Using VASP with r2SCAN, the density and volume per atom were calculated for 19 crystals of space group P4/mmm that contain chlorine, and the table below presents them side by side. The mean atomic mass given in the table is not a result of the calculations but follows directly from the chemical formula.

```
crystal     mean atomic mass (u)  density (g/cm³)  volume per atom (Å³)
CsGeI2Cl                      99             4.34                  37.9
Tl2PdCl4                      94             5.07                  30.8
CsCdBr2Cl                     88             4.51                  32.4
Cs2ClF                        80             3.63                  36.6
Cs2PdCl4                      73             3.25                  37.5
Cs2ScTlCl6                    73             3.59                  33.6
Cs2AuPCl6                     71             4.25                  27.6
BiClF2                        71             4.24                  27.6
YBiCl6                        64             2.80                  37.9
Rb2ScTlCl6                    63             3.16                  33.2
BaSrCl4                       61             3.30                  30.7
Rb2PdCl4                      60             3.05                  32.6
Cs2NaYCl6                     59             3.15                  31.1
K2ScTlCl6                     54             2.71                  33.2
Na2ScTlCl6                    51             2.57                  32.8
Li2ICl                        44             3.29                  22.2
KNaCl2                        33             2.04                  27.1
Li6BrClO2                     19             2.66                  11.8
Li2ClF                        17             2.24                  12.7
```

A general trend links the two properties, in that a higher mean atomic mass usually comes with a higher density. A counterexample is provided by YBiCl6, whose mean atomic mass of 64 u is higher than the 44 u of Li2ICl, while its density (2.80 g/cm³) is nevertheless lower than the 3.29 g/cm³ of Li2ICl. Although the atoms of YBiCl6 are heavier than those of Li2ICl, YBiCl6 has the lower density. What decides the matter is the volume per atom, which is 37.9 Å³ for YBiCl6 and 22.2 Å³ for Li2ICl. Because density is the mean atomic mass divided by this volume, the roomier arrangement wins out. Along Na2ScTlCl6 2.57 g/cm³, K2ScTlCl6 2.71 g/cm³, Rb2ScTlCl6 3.16 g/cm³, Cs2ScTlCl6 3.59 g/cm³, where only one element changes down its group, the density increases from each crystal to the next. These calculations cannot tell us whether each of the crystals can be made, and some of them have so far existed only on paper.